The data set covers 10 crystals of three elements. For each of them it gives the volume per atom, elastic constant C13 and minimum optical phonon frequency, calculated with PBE+D3 using CP2K 2026.2.

```
crystal	structure	volume per atom (Å³)	C13 (GPa)	min. optical phonon at Γ (cm⁻¹)
GaInS2	P6_3mc	24.173	13.0	-57.95
In2SeS	P-3m1	28.521	15.3	19.76
SnPbBr6	R3	34.706	7.9	29.49
GaIn2Sb3	P3m1	33.913	23.7	31.02
SnPbCl6	R3	30.132	7.1	36.40
Al2SbAs	P3m1	26.436	27.3	56.77
ZnSnBr6	R3	29.928	6.1	63.07
Al3AsP2	P3m1	21.414	39.1	78.66
SiSnC2	R3m	13.892	38.7	124.62
GaBP2	R3m	15.859	42.9	142.40
```

Sorting by volume per atom brings out a trend: the elastic constant C13 is mostly lower where the volume per atom is larger, even if not in every case. For SnPbBr6 and ZnSnBr6 the tendency is reversed: volume per atom 34.706 Å³ against 29.928 Å³, elastic constant C13 7.9 GPa against 6.1 GPa, so SnPbBr6 has the larger volume per atom but the higher elastic constant C13.

In the comparison of GaIn2Sb3 with GaInS2, the tendency breaks down as well. The volume per atom is larger for GaIn2Sb3 (33.913 Å³) than for GaInS2 (24.173 Å³), but the elastic constant C13 of GaIn2Sb3, 23.7 GPa, is higher than the 13.0 GPa found for GaInS2. Of all entries, GaBP2 has the highest elastic constant C13 (42.9 GPa) and ZnSnBr6 the lowest (6.1 GPa).

A negative value in the phonon frequency column marks an imaginary frequency, and a structure with one is not stable in this form.